Table of volume per atom, density and formation energy for crystals that contain zirconium

VASP calculations with PW91 gave the volume per atom, density and formation energy of the 10 crystals that contain zirconium in the table. Mean atomic masses come from the chemical formulas, not from the calculations.

```
crystal     structure  mean atomic mass (u)  volume per atom (Å³)  density (g/cm³)  formation energy (eV/atom)
ZrAl8Co4       I4/mmm                    42                13.873            4.998                     -0.5371
ZrHfSiGeO8       Pmmm                    42                11.113            6.206                     -2.6872
Zr3Ru2WSi3       Amm2                    83                16.328            8.406                     -0.8221
ZrTiPb2O6        Amm2                    65                14.211            7.589                     -2.5004
ZrHf2SiO8        Pmmm                    50                11.739            7.123                     -3.1931
ZrHf3N4         Pm-3m                    85                11.803           12.007                     -1.7968
Ba2ZrHfO6       Fm-3m                    64                14.993            7.092                     -3.4291
ZrTiO4          P-4m2                    34                10.835            5.187                     -3.2061
Zr3Sn           Fm-3m                    98                22.256            7.319                     -0.2079
ZrTiPb2O6        P4mm                    65                14.197            7.597                     -2.4948
```

The volume per atom is largest for Zr3Sn (22.256 Å³) and smallest for ZrTiO4 (10.835 Å³). Sorting by volume per atom roughly sorts by mean atomic mass as well, with higher mean atomic masses mostly among crystals of larger volume per atom. The tendency fails for Ba2ZrHfO6 compared with ZrHf3N4. Its volume per atom is larger (14.993 Å³ against 11.803 Å³), but its mean atomic mass is lower (64 u against 85 u). With almost equal volumes per atom, 11.739 Å³ for ZrHf2SiO8 and 11.803 Å³ for ZrHf3N4, the two crystals still differ clearly in mean atomic mass: 50 u against 85 u. Averaged over the 6 crystals that contain oxygen, the volume per atom is 12.848 Å³, against 16.065 Å³ for the rest.

PW91 usually gives volumes slightly larger than measured, and so densities slightly too low.